Using VASP 6.6.1 and r2SCAN, we obtained the maximum atomic spin moments of 7 crystals that contain bismuth, listed in the table that follows. All structures were taken from an earlier relaxation with PBE+U. The mean atomic mass listed alongside is simply derived from each formula.

| crystal | mean atomic mass (u) | max. spin moment of an atom (μB) |
|---|---|---|
| NbVBi3O9 (P2_1) | 65.34 | 1.0 |
| V2Al2Bi2O9 (Pbam) | 47.85 | 1.8 |
| Mn2Pb4Bi2O13 (Imm2) | 74.51 | 2.9 |
| Sc2CoBiO6 (Cc) | 45.38 | 2.9 |
| Sr2FeBiO6 (I4/mmm) | 53.61 | 3.9 |
| K2Fe2Bi2O7 (P-3m1) | 55.37 | 4.0 |
| Mn3FeBi4O12 (R3) | 62.43 | 4.0 |

We find no clear relation between the mean atomic mass and the maximum atomic spin moment in this table.